Table of minimum direct gaps for crystals that contain germanium

The table below covers 6 crystals that contain germanium. Its columns give the minimum direct gaps. None of these values was measured. They come from LDA+U calculations in VASP. The crystal structures were relaxed beforehand with a different method, PBEsol. Unlike the other columns, the mean atomic mass depends only on the formula.

| crystal | mean atomic mass (u) | minimum direct gap (eV) |
|---|---|---|
| CrAg6GeS8 (Pm) | 64.3 | 0.62 |
| GeTeO4 (Cmmm) | 44.0 | 1.66 |
| Ag6MoGeS8 (Pm) | 67.0 | 0.85 |
| Ag6WGeS8 (Pm) | 72.5 | 1.08 |
| TiGeO4 (I4_1/a) | 30.7 | 3.11 |
| ZnGeO3 (R3c) | 37.2 | 1.98 |

The minimum direct gap and the mean atomic mass mostly move in opposite directions here. Where the minimum direct gap is larger, the mean atomic mass is usually lower. The tendency does not always hold. For Ag6WGeS8 the minimum direct gap is 1.08 eV, for CrAg6GeS8 it is 0.62 eV. The mean atomic mass of Ag6WGeS8 is 72.5 u, which is higher than the 64.3 u of CrAg6GeS8. The mean minimum direct gap is 0.85 eV for the 3 crystals that contain sulfur. It is 2.25 eV for all the others. Of all crystals here, TiGeO4 has the largest minimum direct gap: 3.11 eV. CrAg6GeS8 has the smallest minimum direct gap: 0.62 eV.